The following table gives the density of states near the Fermi level and surface energy of 10 films that contain lithium. The values are results of PBEsol calculations carried out in Quantum ESPRESSO 7.5.

| crystal | crystal structure | film | DOS within 0.2 eV of the Fermi level (states/eV per atom) | surface energy (J/m²) |
|---|---|---|---|---|
| LiB2C4(010) | Amm2 | 7.9 Å | 0.45 | 3.65 |
| LiIr3(100) | Imm2 | 5.3 Å | 0.97 | 2.97 |
| LiMoO2(11-20) | R-3m | 4.1 Å | 0.50 | 1.94 |
| LiOsO3(11-20) | R3c | 10.1 Å | 0.45 | 1.42 |
| LiCd(111) | Fd-3m | 7.6 Å | 0.41 | 1.21 |
| Li2InPd(110) | F-43m | 4.5 Å | 0.36 | 0.86 |
| LiNb2O5(010) | Pmmn | 12.1 Å | 0.22 | 0.85 |
| LiTiS2(10-10) | P-3m1 | 8.8 Å | 0.44 | 0.69 |
| LiFeO2(001) | I4_1/amd | 6.1 Å | 0.37 | 0.67 |
| LiSn2As2(11-20) | R-3m | 6.0 Å | 0.25 | 0.58 |

The surface energy and the density of states near the Fermi level broadly go together: crystals whose surface energy is higher mostly have a higher density of states near the Fermi level. An exception is Li2InPd(110): its surface energy is higher than that of LiTiS2(10-10) (0.86 J/m² against 0.69 J/m²), yet its density of states near the Fermi level is lower (0.36 states/eV per atom against 0.44 states/eV per atom). LiIr3(100) shows the highest density of states near the Fermi level in the table (0.97 states/eV per atom), LiNb2O5(010) the lowest (0.22 states/eV per atom).